**Shear modulus, mean nearest-neighbour distance, density and elastic constant C12 of crystals of three elements**

This entry collects the shear modulus, mean nearest-neighbour distance, density and elastic constant C12 of 13 crystals of three elements. All values come from revPBE+D3(BJ) calculations run in CP2K 2026.2.

```
crystal          structure  shear modulus (GPa)  mean nearest-neighbour distance (Å)  density (g/cm³)  C12 (GPa)
Al2AsP                 R3m                46.19                                2.364             3.18         54
Al3As2P               P3m1                45.11                                2.385             3.40         52
KPbBr3    cubic perovskite                 8.75                                3.197             3.92          5
RbPbBr3   cubic perovskite                 9.07                                3.210             4.24          5
ZnGeP2               I-42d                52.98                                2.323             4.27         62
CsPbBr3   cubic perovskite                 9.61                                3.228             4.54          6
ZnSnP2               I-42d                40.54                                2.395             4.63         57
Zn2SeS               P-4m2                28.99                                2.357             4.84         37
AgIO4                I-42m                 7.00                                1.960             4.97         47
AlBSb2               P-4m2                46.12                                2.404             5.11         22
In2SbP                 R3m                22.76                                2.622             5.31         36
TlPbBr3   cubic perovskite                 8.68                                3.172             5.38          5
Cd5TeSe4             I-4m2                11.83                                2.666             5.64         33
```

A mean elastic constant C12 of 5 GPa is found for the 4 crystals that contain lead, compared with 44 GPa for all other entries. As a rule, though with exceptions, a crystal whose elastic constant C12 is higher has a smaller mean nearest-neighbour distance. Not every pair follows it, however. For ZnSnP2 the elastic constant C12 is 57 GPa and for Zn2SeS it is 37 GPa, so ZnSnP2 has the higher elastic constant C12, but its mean nearest-neighbour distance of 2.395 Å is larger than the 2.357 Å found for Zn2SeS.